Below are 12 point defects in crystals that contain niobium with their distance to the site's neighbours, density of states near the Fermi level and change in volume per atom. All values were calculated with r2SCAN using GPAW.

```
crystal    crystal structure                                           defect  mean distance to neighbours (Å)  DOS within 0.4 eV of the Fermi level (states/eV per atom)  change in volume (%)
TaNbN2                  P3m1                                         16.7% Mo                             2.18                                                      0.226                  -0.4
NbSnS2              P6_3/mmc                                            25% O                             2.22                                                      0.290                  -8.9
NbH2                fluorite                        F-doped, cell of 24 atoms                             2.22                                                      0.302                   4.8
TaNb2CN2                Imm2  25% Hf, +1.5% biaxial strain in the (001) plane                             2.26                                                      0.336                   0.0
TiTaNb2C4               P2/m                                           25% Hf                             2.26                                                      0.303                   1.5
NbW2Mo3C6               P3m1                                          16.7% B                             2.36                                                      0.341                   2.0
NbNiSi          half-Heusler                                           25% Co                             2.43                                                      0.656                  -0.5
NbS                  WC type                                           25% Ta                             2.52                                                      0.573                  -0.3
TiNbGe2                 Cmmm                                           25% Ta                             2.63                                                      0.477                   0.6
NbSi2                 P6_222                                         16.7% Sc                             2.73                                                      0.254                   1.7
Nb3As                  Pm-3n                                           25% Ge                             2.87                                                      0.799                   0.3
Nb3Ga                  Pm-3n                                         12.5% Al                             2.89                                                      1.180                   0.0
```

The density of states near the Fermi level and the distance to the site's neighbours mostly move together, so a higher density of states near the Fermi level usually means a larger distance to the site's neighbours. TaNb2CN2 with 25% Hf doesn't follow this tendency: its density of states near the Fermi level is higher than that of NbSi2 with 16.7% Sc (0.336 states/eV per atom against 0.254 states/eV per atom), yet its distance to the site's neighbours is smaller (2.26 Å against 2.73 Å).

A further case is NbNiSi with 25% Co compared with TiNbGe2 with 25% Ta. With 0.656 states/eV per atom against 0.477 states/eV per atom, the density of states near the Fermi level of NbNiSi with 25% Co is higher, yet its distance to the site's neighbours is smaller: 2.43 Å for NbNiSi with 25% Co and 2.63 Å for TiNbGe2 with 25% Ta. The highest density of states near the Fermi level in the table belongs to Nb3Ga with 12.5% Al, at 1.180 states/eV per atom, and the lowest density of states near the Fermi level belongs to TaNbN2 with 16.7% Mo, at 0.226 states/eV per atom.